Here the calculated volume per atom, formation energy and band gap are shown for 18 crystals that contain sulfur. The values come from PBE+D3 calculations carried out in GPAW 26.7.0.

```
crystal      structure  volume per atom (Å³)  formation energy (eV/atom)  band gap (eV)
ZnS             P6_3mc                19.456                       −0.90           2.20
AlInS3             R32                19.731                       −0.88           1.44
AlGaIn2S6           R3                20.015                       −0.76           0.87
SiS2              Ibam                24.968                       −0.73           2.68
GaS             P6_3mc                22.186                       −0.73           1.50
CdS           wurtzite                24.980                       −0.73           1.19
CdS        zinc blende                24.967                       −0.73           1.11
SiS2             I-42d                22.051                       −0.72           3.04
Zn3HgS4          P-43m                20.929                       −0.72           1.35
Ga2SeS            P3m1                23.602                       −0.66           1.07
CdS          rock salt                20.139                       −0.64           0.24
GaInS3             R32                20.343                       −0.63           0.32
Ga4Se3S           P3m1                24.443                       −0.63           0.85
GaInSeS          P-6m2                25.814                       −0.59           0.54
In2SeS          P6_3mc                28.341                       −0.58           0.53
In4Se3S           P3m1                29.006                       −0.56           0.36
SnS2          P6_3/mmc                22.695                       −0.21           0.00
SiS2          P6_3/mmc                18.165                       −0.20           0.00
```

The band gap mostly runs against the formation energy, so that a higher formation energy tends to come with a smaller band gap. This does not hold for SiS2 (I-42d) and AlGaIn2S6. Although SiS2 (I-42d) has the higher formation energy of the two (−0.72 eV/atom against −0.76 eV/atom), its band gap is larger, at 3.04 eV against 0.87 eV. At −0.20 eV/atom, the formation energy of SiS2 (P6_3/mmc) is the highest in this set, while ZnS has the lowest formation energy, −0.90 eV/atom.